### Crystals of three elements compared by band gaps

The band gaps of 18 crystals of three elements were calculated with WC, using ABINIT, and are collected in the table. Before these calculations, the structures were relaxed with PBEsol. The mean atomic mass column is obtained from the formula, not from the calculations.

| crystal | mean atomic mass (u) | band gap (eV) |
|---|---|---|
| HfSi2O6 (C222) | 37 | 5.095 |
| Zr2HfO6 (C2) | 51 | 4.821 |
| ZnSiO3 (R32) | 28 | 3.275 |
| AlInO3 (P6_3/mmc) | 38 | 2.272 |
| Si2GeS6 (C2) | 36 | 1.735 |
| Ca2PBr (R-3m) | 48 | 1.428 |
| Al2AsP (F-43m) | 40 | 1.296 |
| TiSi2C3 (P3m1) | 23 | 1.236 |
| NaLi2Sb (Heusler) | 40 | 0.718 |
| Ga5CuSe8 (P-42m) | 75 | 0.404 |
| Al2SbAs (R3m) | 63 | 0.387 |
| Sc4AlN5 (Immm) | 28 | 0.163 |
| B2PN (P3m1) | 17 | 0.160 |
| MnGeS2 (P4/mmm) | 48 | 0.000 |
| Li7TiO6 (R3) | 14 | 0.000 |
| La2CuO4 (I4/mmm) | 58 | 0.000 |
| Li7ZrO6 (R3) | 17 | 0.000 |
| NbSiC2 (P3m1) | 36 | 0.000 |

Across this table, the band gap gives no clear guide to the mean atomic mass. The 7 crystals that contain oxygen have a mean band gap of 2.209 eV. The others average 0.684 eV.